# Crystals that contain strontium: bulk modulus, volume per atom and Young's modulus

The 6 crystals that contain strontium in the table come with their bulk modulus, volume per atom and Young's modulus. These are MACE-MPA-0 results from MACE 0.3.16.

| crystal | bulk modulus (GPa) | volume per atom (Å³) | Young's modulus (GPa) |
|---|---|---|---|
| Sr2MgReS6 (Fm-3m) | 57.0 | 22.4 | 18.22 |
| Sr3Sb4 (Fdd2) | 29.4 | 35.1 | 35.72 |
| SrCa2Te3 (C2/c) | 33.5 | 34.5 | 55.30 |
| BaSrCuTeO2 (P4mm) | 59.0 | 21.2 | 80.77 |
| Sr2SnPbO6 (C2/m) | 126.6 | 14.6 | 146.06 |
| BaSrZrRuO6 (Pmmm) | 157.8 | 14.1 | 177.31 |

The highest bulk modulus in the table belongs to BaSrZrRuO6, at 157.8 GPa. The lowest belongs to Sr3Sb4, at 29.4 GPa. The order by volume per atom is the exact reverse of the order by bulk modulus. The 3 crystals that contain oxygen have a mean bulk modulus of 114.5 GPa. The others average 40.0 GPa.